Crystals of space group P-3m1, computed shear moduli

The table holds calculated shear moduli of 9 crystals of space group P-3m1. Method: rev-vdW-DF2. Program: VASP 6.6.1. The mean atomic mass follows directly from the formula. It was not calculated.

```json
[
  {"crystal": "Al2CdSnO6", "mean atomic mass (u)": 38, "shear modulus (GPa)": 46.34},
  {"crystal": "TiTaS4", "mean atomic mass (u)": 60, "shear modulus (GPa)": 34.66},
  {"crystal": "MnH2O2", "mean atomic mass (u)": 18, "shear modulus (GPa)": 30.44},
  {"crystal": "Zr2TiVS8", "mean atomic mass (u)": 45, "shear modulus (GPa)": 28.49},
  {"crystal": "CaH2O2", "mean atomic mass (u)": 15, "shear modulus (GPa)": 23.24},
  {"crystal": "Mg2Ga2Te2S3", "mean atomic mass (u)": 60, "shear modulus (GPa)": 21.61},
  {"crystal": "Mg2Al2Te2S3", "mean atomic mass (u)": 50, "shear modulus (GPa)": 21.13},
  {"crystal": "Mg2In2Te2S3", "mean atomic mass (u)": 70, "shear modulus (GPa)": 16.69},
  {"crystal": "ZrMo2O8", "mean atomic mass (u)": 37, "shear modulus (GPa)": 8.33}
]
```

The shear modulus varies without clear relation to the mean atomic mass. Al2CdSnO6 has the highest shear modulus in the table, 46.34 GPa. The lowest shear modulus belongs to ZrMo2O8, with 8.33 GPa. The series Mg2Al2Te2S3 21.13 GPa, Mg2Ga2Te2S3 21.61 GPa, Mg2In2Te2S3 16.69 GPa replaces one element by the next one down its group. The shear modulus neither rises nor falls all the way.